## Table of computed elastic constant C11, Young's modulus, elastic constant C44 and mean nearest-neighbour distance for crystals that contain sulfur

For 7 crystals that contain sulfur, the table reports the elastic constant C11, Young's modulus, elastic constant C44 and mean nearest-neighbour distance. All entries come from PBE calculations that we run in VASP.

| crystal | structure | C11 (GPa) | Young's modulus (GPa) | C44 (GPa) | mean nearest-neighbour distance (Å) |
|---|---|---|---|---|---|
| MgSn2Se2S | P-3m1 | 87.86 | 71.22 | 36 | 2.86 |
| CdHgS2 | P4/mmm | 104.81 | 65.27 | 27 | 2.77 |
| NaLi4Ag3S4 | P-43m | 73.61 | 45.25 | 15 | 2.61 |
| Zn3SeS2 | P3m1 | 113.32 | 79.70 | 27 | 2.38 |
| WS3 | ReO3 type | 216.87 | 108.90 | 23 | 2.34 |
| ZnS2 | Pa-3 | 98.65 | 86.96 | 46 | 2.23 |
| Ca4Al6SO12 | I-43m | 119.22 | 82.86 | 38 | 1.90 |

A higher Young's modulus mostly goes with a smaller mean nearest-neighbour distance in this set. MgSn2Se2S and NaLi4Ag3S4 illustrate a departure: the Young's modulus is 71.22 GPa for MgSn2Se2S and 45.25 GPa for NaLi4Ag3S4, but the mean nearest-neighbour distance of MgSn2Se2S (2.86 Å) is larger than that of NaLi4Ag3S4 (2.61 Å).